10 crystals that contain tantalum. Columns: shear modulus, elastic constant C11 and density. Values calculated with MACE-MPA-0, run in MACE.

| crystal | structure | shear modulus (GPa) | C11 (GPa) | density (g/cm³) |
|---|---|---|---|---|
| TaW4C5 | P-6m2 | 216.3 | 763.6 | 15.47 |
| TaNb4VN6 | P-6 | 83.0 | 381.6 | 8.52 |
| TaNi6SiGe | P-6 | 53.3 | 282.6 | 9.75 |
| TaNb2AlCo8 | R3m | 70.5 | 324.7 | 9.58 |
| TaNb3N4 | P3m1 | 41.9 | 272.3 | 8.32 |
| Ta6Co7 | R-3m | 77.1 | 324.0 | 13.90 |
| TiTaSi2 | R-3m | 75.6 | 219.0 | 7.25 |
| TaAl3Rh2 | P4mm | 59.7 | 209.6 | 8.85 |
| Ta4FeTe4Se4 | F-43m | 28.1 | 103.7 | 8.23 |
| Ta6AlPt | Pm-3 | 93.2 | 355.3 | 15.84 |

Where the elastic constant C11 is higher, the shear modulus is mostly higher too. TaNi6SiGe vs TiTaSi2: the elastic constant C11 of TaNi6SiGe is higher (282.6 GPa vs 219.0 GPa), its shear modulus lower (53.3 GPa vs 75.6 GPa). Contrary to the trend. TaNb3N4 and TaAl3Rh2 also go against the trend: TaNb3N4 has the higher elastic constant C11 (272.3 GPa vs. 209.6 GPa), but its shear modulus is lower (41.9 GPa vs. 59.7 GPa). Range of elastic constant C11: from 103.7 GPa for Ta4FeTe4Se4 to 763.6 GPa for TaW4C5.